## Drude plasma energy, mean nearest-neighbour distance and product of resistivity and mean free path for a set of crystals of two elements

The table below lists the Drude plasma energy, mean nearest-neighbour distance and product of resistivity and mean free path of 7 crystals of two elements, as calculated with optB86b-vdW in VASP.

| crystal | Drude plasma energy (eV) | mean nearest-neighbour distance (Å) | resistivity × mean free path (×10⁻¹⁶ Ω m²) |
|---|---|---|---|
| TaB2 (P6/mmm) | 9.01 | 2.00 | 5.848 |
| ReW (CsCl type) | 8.49 | 2.72 | 4.956 |
| InPd (CsCl type) | 7.64 | 2.84 | 8.838 |
| CuIr (P4/mmm) | 7.38 | 2.65 | 4.455 |
| NiW (P4/mmm) | 6.48 | 2.65 | 6.429 |
| CaPd (CsCl type) | 4.64 | 3.02 | 17.025 |
| AlIr (CsCl type) | 4.41 | 2.60 | 22.773 |

No consistent connection is found between the mean nearest-neighbour distance and the Drude plasma energy of the crystals listed. In this set, the mean nearest-neighbour distance is largest for CaPd and smallest for TaB2, with values of 3.02 Å and 2.00 Å.